Table of defect formation energy and outward shift of the neighbours for point defects in crystals that contain zinc

We calculated the defect formation energy and outward shift of the neighbours of 12 point defects in crystals that contain zinc. The method was PET-OMat-S+D3(BJ). The program was UPET 0.3.1. The results are collected in the table below.

```
crystal     crystal structure                                                                                              defect  defect formation energy (eV)  mean outward shift of neighbours (Å)
Mg3Zn3Se5O                 R3                                                          Se vacancy (site 2 of 3), cell of 23 atoms                          3.27                                 -0.34
MgZnCd2S4                  Pm  S vacancy (next to 1 Cd, 1 Mg and 2 Zn), −1.2% biaxial strain in the (001) plane, cell of 31 atoms                          3.34                                 -0.21
MgZn2S3                   R3m                                                 S vacancy (next to 1 Mg and 3 Zn), cell of 23 atoms                          4.08                                 -0.17
ZnGeP2                  I-42d                                                                  P-on-Ge antisite, cell of 32 atoms                          0.84                                 -0.10
Na2ZnBr4                 Pnma                                                          Na vacancy (site 2 of 2), cell of 27 atoms                          3.98                                 -0.08
Zn3CdS4                  P3m1                                                          Zn vacancy (site 1 of 3), cell of 31 atoms                          3.81                                 -0.08
ZnSiN2                   P3m1                                                 N vacancy (next to 3 Si and 1 Zn), cell of 35 atoms                          4.58                                 -0.05
Zn2In2CdO6                R3m                                                   Zn-on-In antisite (5-fold site), cell of 44 atoms                          0.83                                 -0.04
Mg2ZnAsP                 P3m1                                                                  Zn-on-P antisite, cell of 30 atoms                          2.86                                 -0.01
MgZnCl4                  P2/m                                                Cl vacancy (next to 1 Mg and 2 Zn), cell of 23 atoms                          4.18                                  0.00
MgZnO2                   P3m1                                                                 Zn-on-Mg antisite, cell of 36 atoms                          2.53                                  0.02
ZrZnO3                    R3c                                                                        Zr vacancy, cell of 39 atoms                         15.75                                  0.19
```

The outward shift of the neighbours is largest for the Zr vacancy in ZrZnO3. Its value is 0.19 Å. The outward shift of the neighbours is smallest for the Se vacancy in Mg3Zn3Se5O. Its value is -0.34 Å. We looked for a connection between the outward shift of the neighbours and the defect formation energy. In this table, none is clearly visible. All defects here are neutral. Their energies assume that atoms are exchanged with the pure elements.